This page gives calculated volume per atom and maximum zone-centre phonon frequency without LO shift for 13 crystals of space group Pmm2. The calculations were done in LAMMPS at the Stillinger-Weber level.

\begin{tabular}{lrr}
\hline
crystal & volume per atom (Å³) & max. phonon at Γ, no LO shift (cm⁻¹) \\
\hline
ZnHgTeSe & 28.01 & 302.36 \\
ZnCdSeS & 23.75 & 429.53 \\
ZnCdTeSe & 28.01 & 301.58 \\
Hg4TeSe3 & 29.46 & 213.07 \\
ZnHgSeS & 23.93 & 423.91 \\
Zn3HgTe2Se2 & 26.78 & 308.42 \\
Hg4Te3S & 31.25 & 326.77 \\
Cd3HgTe3S & 31.38 & 331.58 \\
Zn3CdTe3S & 27.32 & 407.31 \\
Zn2Hg2Te2SeS & 27.18 & 415.24 \\
CdHg3Te3Se & 32.20 & 228.44 \\
Zn3HgSe2S2 & 22.62 & 434.66 \\
Cd4SeS3 & 25.52 & 374.92 \\
\hline
\end{tabular}

The highest maximum zone-centre phonon frequency without LO shift in the table belongs to Zn3HgSe2S2 (434.66 cm⁻¹), the lowest maximum zone-centre phonon frequency without LO shift to Hg4TeSe3 (213.07 cm⁻¹). There is a rough trend that the volume per atom is smaller where the maximum zone-centre phonon frequency without LO shift is higher.

Cd3HgTe3S and ZnCdTeSe do not follow this. The maximum zone-centre phonon frequency without LO shift of Cd3HgTe3S is higher (331.58 cm⁻¹ versus 301.58 cm⁻¹), but its volume per atom of 31.38 Å³ is larger than the 28.01 Å³ of ZnCdTeSe. The mean maximum zone-centre phonon frequency without LO shift is 392.99 cm⁻¹ for the 8 crystals that contain sulfur and 270.77 cm⁻¹ for all other crystals in the table.